**Table of shear modulus and volume per atom for crystals that contain sulfur**

Here we look at 18 crystals that contain sulfur. Their shear modulus and volume per atom were calculated with PBEsol in GPAW 26.7.0 and are given in the table.

```
crystal	structure	shear modulus (GPa)	volume per atom (Å³)
ZnGeCS	Pmm2	61	15.460
LiGaS2	R-3m	44	16.270
NaLi5S3	Imm2	25	16.746
CuS	wurtzite	18	16.966
TiZnCu2S4	I-42m	19	18.452
LiAuS2	Pnnm	11	18.865
Zn2GaCuS4	I-42m	36	18.899
Zn3Al3AsP2S3	Cm	39	20.252
Zn4TeS3	P3m1	30	21.209
BaTiS3	R3m	35	21.816
BaLi2S2	P-3m1	27	22.277
MgS	zinc blende	18	22.551
Na6SeS2	I4/mmm	17	23.887
Sn4TeSeS6	R3m	23	24.624
In2TeS	Pmn2_1	18	26.852
Cd4TeSe2S	P-42m	16	28.490
K5Na3S4	P-43m	8	29.268
CsGaS2	C2/c	8	30.335
```

The shear modulus and the volume per atom mostly move in opposite directions here. The tendency does not hold everywhere. Compare Sn4TeSeS6 and LiAuS2: the shear modulus is 23 GPa for Sn4TeSeS6 and 11 GPa for LiAuS2, while the volume per atom is 24.624 Å³ for Sn4TeSeS6 and 18.865 Å³ for LiAuS2, so the volume per atom of Sn4TeSeS6 is larger. We find a further case in BaTiS3 and CuS. With 35 GPa, the shear modulus of BaTiS3 is higher than the 18 GPa of CuS, yet the volume per atom of BaTiS3, 21.816 Å³, is larger than that of CuS, 16.966 Å³. Taking only the 5 crystals that contain zinc, we get a mean shear modulus of 37 GPa. The other crystals give 21 GPa.